# Films that contain selenium: work function and net spin moment per atom

The table below covers 13 films that contain selenium. For each one it gives the work function and net spin moment per atom as I computed them with PBEsol in GPAW.

```json
[
  {"crystal": "Cr3Te2Se(10-10)", "crystal structure": "–", "film": "10 Å, Se at the surface", "work function (eV)": 4.61, "net moment per atom (μB)": 1.88},
  {"crystal": "MnFe2Se3(001)", "crystal structure": "–", "film": "8 Å, Fe at the surface", "work function (eV)": 4.42, "net moment per atom (μB)": 1.85},
  {"crystal": "ScMn2Se3(001)", "crystal structure": "–", "film": "8 Å, Mn at the surface", "work function (eV)": 4.12, "net moment per atom (μB)": 1.51},
  {"crystal": "TiCrSe2(11-20)", "crystal structure": "P-3m1", "film": "7.1 Å", "work function (eV)": 4.21, "net moment per atom (μB)": 1.01},
  {"crystal": "CrCdSe2(11-20)", "crystal structure": "R3m", "film": "8.3 Å", "work function (eV)": 4.84, "net moment per atom (μB)": 1.00},
  {"crystal": "Mn3Te2Se4(001)", "crystal structure": "–", "film": "9 Å, Te at the surface", "work function (eV)": 4.59, "net moment per atom (μB)": 1.00},
  {"crystal": "Fe3TeSe2(10-10)", "crystal structure": "–", "film": "10 Å, Te at the surface", "work function (eV)": 4.61, "net moment per atom (μB)": 0.93},
  {"crystal": "CrAgTeSe(11-20)", "crystal structure": "R3m", "film": "8.6 Å", "work function (eV)": 5.08, "net moment per atom (μB)": 0.75},
  {"crystal": "V5Se2O8(100)", "crystal structure": "–", "film": "11 Å, Se at the surface", "work function (eV)": 5.18, "net moment per atom (μB)": 0.34},
  {"crystal": "Fe3Te4Se2(010)", "crystal structure": "–", "film": "9 Å, Se at the surface", "work function (eV)": 4.92, "net moment per atom (μB)": 0.26},
  {"crystal": "Ti3BSe2(100)", "crystal structure": "–", "film": "10 Å, B at the surface", "work function (eV)": 5.04, "net moment per atom (μB)": 0.08},
  {"crystal": "Ti3Nb3Se2O10(100)", "crystal structure": "–", "film": "10 Å, Se at the surface", "work function (eV)": 5.09, "net moment per atom (μB)": 0.07},
  {"crystal": "Mo3Si3Se2O10(100)", "crystal structure": "–", "film": "10 Å, Se at the surface", "work function (eV)": 4.85, "net moment per atom (μB)": 0.04}
]
```

Crystals with a larger work function mostly have a smaller net spin moment per atom, though not in every case. One case that doesn't fit is V5Se2O8(100) compared with Mo3Si3Se2O10(100). The work function of V5Se2O8(100) is 5.18 eV and that of Mo3Si3Se2O10(100) is 4.85 eV, but the net spin moment per atom of V5Se2O8(100) (0.34 μB) is larger than the 0.04 μB of Mo3Si3Se2O10(100). I also see this with Cr3Te2Se(10-10) compared to TiCrSe2(11-20). The work function of Cr3Te2Se(10-10) is larger, 4.61 eV against 4.21 eV, while its net spin moment per atom is larger, 1.88 μB against 1.01 μB. Of all the entries, Cr3Te2Se(10-10) comes out with the largest net spin moment per atom (1.88 μB), while the smallest net spin moment per atom belongs to Mo3Si3Se2O10(100) (0.04 μB).